**Crystals of space group Pmm2 and their calculated lattice parameter c and volume per atom**

This table covers 6 crystals of space group Pmm2. For each crystal it gives the lattice parameter c and volume per atom. The values come from calculations with PBE+D3, run in GPAW.

```
crystal        c (Å)  volume per atom (Å³)
Al2In2BiSbAs2  6.185                29.547
GaInSbAs       6.165                29.063
ZnHgTeSe       6.150                28.541
AlGaIn2As4     5.920                25.871
AlGaIn2As2P2   5.815                24.447
ZnCdSeS        5.802                23.699
```

Ranking the crystals by volume per atom gives the same list as ranking them by lattice parameter c. This holds without exception.